# Crystals of space group Pbca: density, formation energy, mean nearest-neighbour distance and band gap

PBEsol calculations in the unnamed plane-wave code gave the density, formation energy, mean nearest-neighbour distance and band gap listed here for 8 crystals of space group Pbca.

| crystal | density (g/cm³) | formation energy (eV/atom) | mean nearest-neighbour distance (Å) | band gap (eV) |
|---|---|---|---|---|
| TiO2 | 4.2 | -3.128 | 1.87 | 2.3 |
| SnO2 | 6.6 | -1.682 | 2.05 | 1.2 |
| NbAs2O6 | 4.7 | -1.635 | 1.84 | 0.0 |
| AuSn2 | 10.0 | -0.179 | 2.74 | 0.0 |
| NbBi2O6 | 8.3 | -1.729 | 2.09 | 0.0 |
| NbP2O6 | 3.6 | -1.893 | 1.71 | 0.0 |
| NbSb2O6 | 5.9 | -1.788 | 2.01 | 0.0 |
| NbO2 | 6.5 | -2.580 | 2.05 | 0.0 |

Of all entries, AuSn2 has the largest mean nearest-neighbour distance, at 2.74 Å, while NbP2O6 has the smallest, at 1.71 Å. Broadly, density and mean nearest-neighbour distance rise together, so a higher density usually means a larger mean nearest-neighbour distance.

Compare NbAs2O6 and TiO2: the density is 4.7 g/cm³ against 4.2 g/cm³, so higher for NbAs2O6, but the mean nearest-neighbour distance of NbAs2O6, 1.84 Å, is smaller than the 1.87 Å of TiO2. In the series NbP2O6 1.71 Å, NbAs2O6 1.84 Å, NbSb2O6 2.01 Å, NbBi2O6 2.09 Å, one element moves down its group and the mean nearest-neighbour distance rises at each step.

Calculated with PBEsol, band gaps usually come out smaller than measured.